The table below holds minimum direct gap, maximum zone-centre phonon frequency without LO shift and minimum optical phonon frequency for 10 crystals that contain copper. All values were calculated with PBE+D3(BJ) using the unnamed plane-wave code.

| crystal | minimum direct gap (eV) | max. phonon at Γ, no LO shift (cm⁻¹) | min. optical phonon at Γ (cm⁻¹) |
|---|---|---|---|
| AlCuO2 (R-3m) | 2.6 | 750.13 | 150.4 |
| Cu2WP2Cl2 (Fmm2) | 0.9 | 449.92 | 53.2 |
| Cu2WS4 (P-42m) | 1.7 | 449.51 | 90.9 |
| AlCuSe2 (R-3m) | 1.7 | 378.08 | 69.5 |
| GaCuCl4 (P2/m) | 0.7 | 303.55 | -34.8 |
| InCuCl4 (P2/m) | 0.5 | 281.19 | -33.0 |
| YCuCl4 (P2/m) | 1.2 | 274.42 | -52.5 |
| CuSbCl4 (P2/m) | 0.6 | 250.41 | -84.0 |
| CuAsBr4 (C2/m) | 0.3 | 221.68 | -41.0 |
| InCuBr4 (P2/m) | 0.4 | 200.40 | 11.5 |

Crystals with a larger minimum direct gap mostly have a higher maximum zone-centre phonon frequency without LO shift as well. AlCuSe2 and Cu2WP2Cl2 go against the trend. Minimum direct gap: 1.7 eV and 0.9 eV. Maximum zone-centre phonon frequency without LO shift: 378.08 cm⁻¹ and 449.92 cm⁻¹, so the maximum zone-centre phonon frequency without LO shift of AlCuSe2 is lower. Range of minimum direct gap: from 0.3 eV for CuAsBr4 to 2.6 eV for AlCuO2.

Convention for the table: imaginary phonon frequencies are given with a negative sign. Their presence indicates that the structure is not stable in this form.